Values of maximum gap near the Fermi level and substitution energy for 18 point defects in crystals that contain oxygen are given below. They were calculated with Quantum ESPRESSO 7.5 at the PBE level.

```
crystal,crystal structure,defect,max. gap near the Fermi level (eV),substitution energy (eV)
MgZnO2,P-6m2,"N-doped, cell of 32 atoms",0.738,5.2
HfGeO4,I4_1/a,"Al-doped, cell of 24 atoms",4.149,-1.3
MgO,R-3m,"N-doped, −2.4% biaxial strain in the (111) plane, cell of 32 atoms",4.017,6.0
SrTiO3,cubic perovskite,"Pb-doped, cell of 40 atoms",1.861,4.3
Zr3HfO8,Amm2,"Ta-doped, cell of 24 atoms",3.864,3.4
LiRhO2,Fd-3m,"Cd-doped, cell of 32 atoms",0.439,3.8
CaPtB2O6,R-3,"In-doped, cell of 40 atoms",2.218,-2.1
TiGeO4,Pnc2,"Al-doped, cell of 24 atoms",2.352,2.7
Li2TaNbO6,Amm2,"Bi-doped, cell of 40 atoms",1.856,8.4
Mg3ZnO4,C2/m,"In-doped, cell of 32 atoms",2.563,2.2
LiNbO3,R3c,"Cd-doped, cell of 40 atoms",3.000,3.8
GaIn3O6,R3,"Ti-doped, cell of 40 atoms",1.294,-3.0
CsLiSO4,P6_3,"Rb-doped, cell of 28 atoms",5.376,0.0
MgZn3O4,P3m1,"Ga-doped, cell of 32 atoms",1.107,-0.1
LaFe2BiO6,R3,"Co-doped, cell of 30 atoms",0.276,1.3
CaSnO3,cubic perovskite,"Sr-doped, cell of 40 atoms",1.346,-0.5
ZnSiO3,C2/m,"N-doped, cell of 30 atoms",1.489,4.2
AlInCu2O4,C2/m,"Ge-doped, cell of 32 atoms",0.369,4.5
```

In this table the maximum gap near the Fermi level and the substitution energy show no clear relation. The substitution energy ranges from -3.0 eV for Ti-doped GaIn3O6 to 8.4 eV for Bi-doped Li2TaNbO6. Defect energies are given for neutral defects. Atoms are exchanged with the pure elements.